**Calculated elastic constant C11 and Grüneisen parameter for crystals that contain tantalum**

We report the elastic constant C11 and Grüneisen parameter of 16 crystals that contain tantalum. Each value was calculated with PET-OMAD-S, as implemented in UPET.

```
crystal             C11 (GPa)  Grüneisen parameter at 300 K
TaSi2C3 (I-4m2)         383.2                           0.3
TaMoC2 (P-3m1)          532.4                           1.9
Ta3Ga2 (P4/mbm)         305.1                           1.6
Ta7W (Im-3m)            211.5                           2.0
TaW7 (Im-3m)            420.6                           1.7
TaN (WC type)           566.5                           1.7
TaP (I4_1md)            337.8                           1.5
Ta2PbO6 (P-31m)         227.3                           0.8
TaMo2 (I4/mmm)          388.1                           1.5
TaW2 (I4/mmm)           379.3                           1.6
TaMo3 (P4/mmm)          398.2                           1.6
TaPt (P4/mmm)           428.7                           2.2
Ta2C (CdI2 type)        422.5                           1.5
TaNbW2 (F-43m)          318.7                           1.7
TaRu3 (Cu3Au type)      399.2                           2.3
TaNbNi2 (P4/mmm)        286.3                           2.3
```

The elastic constant C11 is highest for TaN (566.5 GPa) and lowest for Ta7W (211.5 GPa). In this table, the elastic constant C11 and the Grüneisen parameter vary largely independently of each other.

TaSi2C3 and TaW2 are close in elastic constant C11 (383.2 GPa versus 379.3 GPa) but differ clearly in Grüneisen parameter (0.3 versus 1.6). Crystals that contain carbon, 3 in number, have a mean elastic constant C11 of 446.0 GPa, whereas the others have one of 359.0 GPa.